## Calculated surface energy and density of states near the Fermi level of films with (001) faces

Calculated with LDA in VASP 6.6.1, the surface energy and density of states near the Fermi level of 14 films with (001) faces are collected in the table below.

| crystal | crystal structure | film | surface energy (J/m²) | DOS within 0.2 eV of the Fermi level (states/eV per atom) |
|---|---|---|---|---|
| ZrHf2C3(001) | Immm | 4.9 Å | 4.2 | 0.5 |
| CoB(001) | Pnma | 7.7 Å | 3.8 | 0.7 |
| TiB(001) | Pnma | 4.5 Å | 3.5 | 1.0 |
| TiSi(001) | Pnma | 9.9 Å | 2.8 | 0.8 |
| MoSi2(001) | I4/mmm | 3.9 Å | 2.6 | 1.1 |
| Zr2Au(001) | I4/mmm | 22.8 Å | 2.4 | 0.9 |
| VSi2(001) | Fddd | 12.5 Å | 2.3 | 0.7 |
| TiSi2(001) | Cmcm | 8.8 Å | 1.9 | 0.3 |
| MnGe(001) | P2_13 | 9.2 Å | 1.9 | 0.7 |
| MoO2(001) | P4_2/mnm | 5.4 Å | 1.7 | 0.3 |
| LiAg2(001) | P2/m | 20.2 Å | 1.0 | 0.3 |
| ZnSb2(001) | Pa-3 | 13.1 Å | 0.5 | 0.5 |
| PdSe2(001) | Pa-3 | 6.1 Å | 0.4 | 0.3 |
| CuS2(001) | Pa-3 | 11.5 Å | 0.4 | 0.4 |

The density of states near the Fermi level and the surface energy tend to rise together: crystals with a higher density of states near the Fermi level mostly show a higher surface energy. Compare Zr2Au(001) and ZrHf2C3(001). Although the density of states near the Fermi level of Zr2Au(001) is higher (0.9 states/eV per atom against 0.5 states/eV per atom), its surface energy (2.4 J/m²) is lower than the 4.2 J/m² of ZrHf2C3(001).